### Computed distance to the site's neighbours and change in volume per atom for point defects in crystals that contain vanadium

We calculated the distance to the site's neighbours and change in volume per atom of 14 point defects in crystals that contain vanadium with PBEsol, using GPAW. The results are given in the table.

| crystal | crystal structure | defect | mean distance to neighbours (Å) | change in volume (%) |
|---|---|---|---|---|
| VSi5C6 | P-4m2 | 20% Sb | 2.11 | 7.7 |
| VZn2BAs4 | I-4 | Si-doped, cell of 32 atoms | 2.35 | 2.5 |
| TaV2 | I4_1/amd | 6.25% Hf, −1.5% biaxial strain in the (001) plane | 2.59 | 1.5 |
| V3WC4 | Pm-3m | 12.5% B | 2.17 | 1.0 |
| V3Al3N8 | R3 | 6.25% C | 1.83 | 0.0 |
| VN | WC type | 25% C | 2.06 | 1.8 |
| V3Ir | Pm-3n | 25% Ni | 2.62 | -1.6 |
| TaVBe2B2 | P-6m2 | Mn-doped, cell of 24 atoms | 2.34 | -0.8 |
| ZrV2 | cubic Laves | Hf-doped, cell of 24 atoms | 3.03 | -0.1 |
| VMoC | I-4m2 | 25% W | 2.06 | 0.1 |
| VGaC2 | Cm | Hg-doped, cell of 40 atoms | 2.26 | 1.3 |
| TaVH | Cm | 12.5% Nb | 2.05 | -0.1 |
| V2AlC | P6_3/mmc | 25% Zn | 2.80 | -0.1 |
| Ca3VAs2C | P-6m2 | Lu-doped, cell of 28 atoms | 2.42 | 4.4 |

VSi5C6 with 20% Sb has the largest change in volume per atom, at 7.7 %, and V3Ir with 25% Ni the smallest, at -1.6 %. In this set, the distance to the site's neighbours does not follow the change in volume per atom in any clear way.